**Distance to the site's neighbours and substitution energy of bismuth-doped crystals**

The table below lists the distance to the site's neighbours and substitution energy of 16 bismuth-doped crystals, calculated with PBE in GPAW.

\begin{tabular}{lrrrr}
\hline
crystal & crystal structure & defect & mean distance to neighbours (Å) & substitution energy (eV) \\
\hline
Si4Ge3C & Amm2 & Bi-doped, cell of 32 atoms & 2.7217 & -0.465 \\
GeSn & P3m1 & Bi-doped, cell of 24 atoms & 2.8490 & 0.249 \\
SiGe2Sn3 & P3m1 & Bi-doped, cell of 24 atoms & 2.8508 & 0.657 \\
SiGe2Sn & P3m1 & Bi-doped, cell of 32 atoms & 2.7411 & 0.683 \\
Ge2SnTe3 & Cm & Bi-doped, cell of 24 atoms & 3.2086 & 0.742 \\
GaAs & zinc blende & Bi-doped, cell of 32 atoms & 2.6914 & 1.018 \\
Si8GeSn & R3m & Bi-doped, cell of 40 atoms & 2.6607 & 1.036 \\
Ga3AlAs4 & Amm2 & Bi-doped, cell of 32 atoms & 2.6797 & 1.078 \\
GeSn2C & P3m1 & Bi-doped, cell of 36 atoms & 2.8548 & 1.118 \\
SiGe & R3m & Bi-doped, cell of 42 atoms & 2.7032 & 1.516 \\
PbF2 & Pnma & Bi-doped, cell of 24 atoms & 2.4208 & 2.515 \\
SiGe4C5 & Cm & Bi-doped, cell of 30 atoms & 2.2975 & 2.751 \\
ZnSe & I-4m2 & Bi-doped, −1\% biaxial strain in the (001) plane, cell of 32 atoms & 2.6400 & 2.992 \\
Si2Ge3SnN8 & Pm & Bi-doped, cell of 28 atoms & 2.1675 & 4.146 \\
MoS2 & – & Bi-doped, sheet, cell of 36 atoms & 2.7002 & 5.620 \\
CaMgF4 & P4/mmm & Bi-doped, cell of 24 atoms & 2.4918 & 7.770 \\
\hline
\end{tabular}

Crystals with a higher substitution energy mostly have a smaller distance to the site's neighbours. Bi-doped Ge2SnTe3 does not fit this tendency. Its substitution energy is higher than that of Bi-doped Si4Ge3C (0.742 eV against −0.465 eV), yet its distance to the site's neighbours is larger (3.2086 Å against 2.7217 Å). Bi-doped Ge2SnTe3 has the largest distance to the site's neighbours in the table, at 3.2086 Å, and Bi-doped Si2Ge3SnN8 the smallest, at 2.1675 Å. All defects here are neutral. Their energies refer to atoms exchanged with the pure elements.